The table contains 18 films with (110) faces. For each crystal it shows the minimum direct gap and surface energy, calculated with PBE in GPAW.

| crystal | crystal structure | film | minimum direct gap (eV) | surface energy (J/m²) |
|---|---|---|---|---|
| InCuTe2(110) | I-42d | 6.7 Å | 0.85 | 0.27 |
| BaS(110) | rock salt | 6.8 Å | 1.18 | 0.72 |
| PbSnS2(110) | Pmc2_1 | 5.9 Å | 1.19 | 0.18 |
| BAs(110) | zinc blende | 11.9 Å | 1.23 | 1.47 |
| AlP(110) | zinc blende | 17.5 Å | 1.57 | 0.90 |
| AlAgSe2(110) | I-42d | 6.4 Å | 1.58 | 0.31 |
| AlB2P3(110) | Cmc2_1 | 10.3 Å | 1.70 | 1.15 |
| AlCuS2(110) | I-42d | 9.4 Å | 1.73 | 0.49 |
| LiInTe2(110) | I-42d | 4.6 Å | 1.76 | 0.19 |
| ZnTe(110) | zinc blende | 6.5 Å | 1.78 | 0.27 |
| MgZn2O3(110) | Cmc2_1 | 9.7 Å | 1.85 | 1.23 |
| NaGe2N3(110) | Cmc2_1 | 10.1 Å | 2.13 | 1.06 |
| Li3PSe2S2(110) | Fmm2 | 14.4 Å | 2.14 | 0.30 |
| MgZnO2(110) | P4/mmm | 10.7 Å | 2.50 | 0.72 |
| LiGaS2(110) | I-42d | 8.0 Å | 2.76 | 0.48 |
| BeSe(110) | zinc blende | 14.6 Å | 2.90 | 0.50 |
| CsI(110) | CsCl type | 6.6 Å | 3.42 | 0.10 |
| CaCl2(110) | fluorite | 9.4 Å | 4.56 | 0.22 |

The surface energy does not follow the minimum direct gap in any clear way for these crystals. Although AlB2P3(110) and AlCuS2(110) are almost equal in minimum direct gap (1.70 eV, 1.73 eV), they differ clearly in surface energy (1.15 J/m², 0.49 J/m²).